## Comparing formation energy and net spin moment per atom in crystals of three elements

This table collects calculated values for 9 crystals of three elements. The properties shown are formation energy and net spin moment per atom, and every value comes from LDA calculations in CP2K 2026.2.

| crystal | structure | formation energy (eV/atom) | net moment per atom (μB) |
|---|---|---|---|
| Na2MnF4 | I4/mmm | -2.63 | 0.00 |
| Al2CoCu | P4/mmm | -0.45 | 0.00 |
| MnZnS2 | Cm | -0.79 | 0.00 |
| MnSb2F12 | P-1 | -2.28 | 0.33 |
| Fe2CoSn3 | Cmmm | 0.04 | 0.45 |
| V2Ge2Te5 | P-3m1 | -0.08 | 0.46 |
| YMnO3 | P6_3/mmc | -2.98 | 0.80 |
| TiMnO3 | Imma | -2.65 | 1.00 |
| MnZnTe2 | R3m | -0.13 | 1.23 |

Sorting the crystals by net spin moment per atom does not bring any order into the formation energy. In this table, the two properties are not clearly related.